# Computed maximum atomic spin moment and density of states near the Fermi level for point defects in crystals that contain palladium

For 12 point defects in crystals that contain palladium, the table gives the maximum atomic spin moment and density of states near the Fermi level obtained from PBE calculations in SIESTA.

<table>
<tr><th>crystal</th><th>crystal structure</th><th>defect</th><th>max. spin moment of an atom (μB)</th><th>DOS within 0.4 eV of the Fermi level (states/eV per atom)</th></tr>
<tr><td>FePd3</td><td>Cu3Au type</td><td>Zn-doped, cell of 32 atoms</td><td>3.3</td><td>0.9</td></tr>
<tr><td>FePd</td><td>R-3m</td><td>12.5% Mn</td><td>3.8</td><td>1.0</td></tr>
<tr><td>Fe2CoPd</td><td>P4/mmm</td><td>25% Cu</td><td>2.9</td><td>0.8</td></tr>
<tr><td>NiPd2RuGe2</td><td>P-4m2</td><td>Fe-doped, cell of 24 atoms</td><td>2.3</td><td>0.7</td></tr>
<tr><td>CoPdO2</td><td>R-3m</td><td>Fe-doped, cell of 28 atoms</td><td>1.3</td><td>0.5</td></tr>
<tr><td>Co2PdPt</td><td>Cmmm</td><td>Pd-on-Pt antisite, cell of 32 atoms</td><td>2.0</td><td>1.2</td></tr>
<tr><td>Fe3Ni4Pd2Pt3</td><td>Pmm2</td><td>25% Mn</td><td>3.7</td><td>0.9</td></tr>
<tr><td>AuPd</td><td>R-3m</td><td>Fe-doped, cell of 32 atoms</td><td>3.4</td><td>0.6</td></tr>
<tr><td>FePd4</td><td>R-3m</td><td>25% Cr</td><td>3.1</td><td>1.3</td></tr>
<tr><td>CoNiPd2</td><td>P4/mmm</td><td>25% Cu</td><td>2.1</td><td>1.3</td></tr>
<tr><td>Co2Pd</td><td>CdI2 type</td><td>25% Zn</td><td>1.8</td><td>1.0</td></tr>
<tr><td>Pd3Ru3Re2</td><td>C2/m</td><td>Fe-doped, cell of 32 atoms</td><td>2.7</td><td>1.1</td></tr>
</table>

Between the density of states near the Fermi level and the maximum atomic spin moment, no clear relation can be seen in these results.